In this section I turn to 7 films with (010) faces that contain oxygen. Their electron affinity, ionisation energy and minimum direct gap, as listed below, come from calculations with PBE+D3(BJ) that I carried out in GPAW. Before these calculations, I relaxed the structures with a different method, PBEsol.

| crystal | crystal structure | film | electron affinity (eV) | ionisation energy (eV) | minimum direct gap (eV) |
|---|---|---|---|---|---|
| GeSnO4(010) | Cmmm | 6.6 Å | 6.183 | 7.504 | 1.32 |
| SiGeO4(010) | Cmmm | 12.3 Å | 5.389 | 7.757 | 2.38 |
| Ge2N2O(010) | Cmc2_1 | 11.6 Å | 4.678 | 6.615 | 1.94 |
| Sn2PbO3(010) | P2_1/m | 7.9 Å | 3.423 | 4.404 | 1.50 |
| Li3AlGa2O6(010) | C2/m | 4.3 Å | 3.177 | 5.232 | 2.05 |
| MgSnO2(010) | P2_1/m | 7.0 Å | 2.859 | 4.582 | 1.72 |
| NaHO(010) | P2_1/m | 8.4 Å | 1.525 | 4.239 | 2.74 |

No crystal in the table exceeds GeSnO4(010) in electron affinity (6.183 eV), and none falls below NaHO(010) (1.525 eV). There is a tendency, though not a strict one, for the electron affinity to increase with the ionisation energy. Consider SiGeO4(010) and GeSnO4(010). The ionisation energy is 7.757 eV for SiGeO4(010) and 7.504 eV for GeSnO4(010), so SiGeO4(010) has the higher ionisation energy. Its electron affinity, however, is smaller: 5.389 eV, as against 6.183 eV.